The following table collects the calculated degree of spin polarisation near the Fermi level, Fermi velocity, net spin moment per atom and density of states near the Fermi level of 9 crystals of three elements. The calculations were carried out in SIESTA 5.4.2 at the PW91 level. The geometries on which these values rest were obtained by relaxation with PBE.

```
crystal,degree of spin polarisation (%),mean Fermi velocity (×10⁵ m/s),net moment per atom (μB),DOS within 0.2 eV of the Fermi level (states/eV per atom)
TiMnCo2 (Heusler),65.17,3.1,1.248,0.466
MnNi2Sb (Heusler),11.36,4.2,1.024,0.578
Fe2CoPd (P4/mmm),55.82,3.6,1.963,0.639
TaCrN2 (P-3m1),8.52,2.9,0.369,0.622
FePt2Ir (Heusler),5.85,2.9,0.808,1.231
MnPd2Sb (Heusler),12.62,6.0,1.096,0.380
MnFePd2 (Pmmm),64.30,3.7,1.936,0.796
GaCoW2 (Heusler),46.62,3.4,0.291,0.921
FeCo2Pd (P4mm),63.90,3.3,1.658,0.855
```

Crystals with a larger net spin moment per atom tend to have a higher degree of spin polarisation near the Fermi level as well. The tendency does not hold for Fe2CoPd and TiMnCo2. With a net spin moment per atom of 1.963 μB, Fe2CoPd exceeds TiMnCo2 (1.248 μB), but the degree of spin polarisation near the Fermi level of Fe2CoPd, 55.82 %, is lower than that of TiMnCo2, 65.17 %. Averaged over the 4 crystals that contain cobalt, the degree of spin polarisation near the Fermi level is 57.88 %, compared with 20.53 % for the others.